We calculate the transverse speed of sound and estimated Vickers hardness of 10 crystals of two elements with PBE+D3, running GPAW, and collect the results in this table.

```
crystal    structure  transverse speed of sound (km/s)  estimated Vickers hardness (GPa)
GaP             R-3m                              3.55                              7.56
SiC           P6_3mc                              7.67                             28.32
AlAs        wurtzite                              3.26                              5.86
GaP      zinc blende                              3.52                              7.45
AlSb        wurtzite                              2.64                              4.41
InN      zinc blende                              2.76                              7.82
SiC      zinc blende                              7.69                             28.42
InSb        wurtzite                              1.90                              3.04
GaAs        wurtzite                              2.80                              6.05
GaSb        wurtzite                              2.32                              4.42
```

Crystals with a higher transverse speed of sound mostly have a higher estimated Vickers hardness as well. Compare AlAs with InN: AlAs has a higher transverse speed of sound (3.26 km/s against 2.76 km/s), and still its estimated Vickers hardness is lower (5.86 GPa against 7.82 GPa).

The transverse speed of sound declines at each step of the series AlSb 2.64 km/s, GaSb 2.32 km/s, InSb 1.90 km/s, in which one element descends its group. The transverse speed of sound ranges from 1.90 km/s for InSb to 7.69 km/s for SiC (zinc blende).